**Table of computed densities of states near the Fermi level for crystals of space group P-3m1**

Listed below are 14 crystals of space group P-3m1 together with their densities of states near the Fermi level. These quantities were computed with rSCAN, and the calculations were run in VASP 6.6.1. The atomic positions and cell shapes were taken from earlier relaxations carried out with r2SCAN. Unlike the other quantities, the mean atomic mass is determined by the formula alone and was not calculated.

```
crystal   mean atomic mass (u)  DOS within 0.2 eV of the Fermi level (states/eV per atom)
Ti3CN2                      31                                                       0.37
TiCrAlC                     35                                                       0.42
TiNbAlC                     45                                                       0.29
NaCu4S4                     45                                                       0.25
TiAlMoC                     46                                                       0.29
Ti4Mo2CN                    51                                                       0.83
Zr3CN2                      52                                                       0.29
Cu4AgS4                     54                                                       0.24
TiAlWC                      68                                                       0.32
LaAl2As2                    69                                                       0.58
Ti4W2CN                     73                                                       0.81
LaAl2Sb2                    87                                                       0.60
Hf3CN2                      96                                                       0.26
SrHg2As2                   128                                                       0.06
```

In the present set, the density of states near the Fermi level offers no clear indication of the mean atomic mass. In the series Ti3CN2 0.37 states/eV per atom, Zr3CN2 0.29 states/eV per atom, Hf3CN2 0.26 states/eV per atom, a single element is replaced by the next one down its group of the periodic table, and the density of states near the Fermi level falls at each step.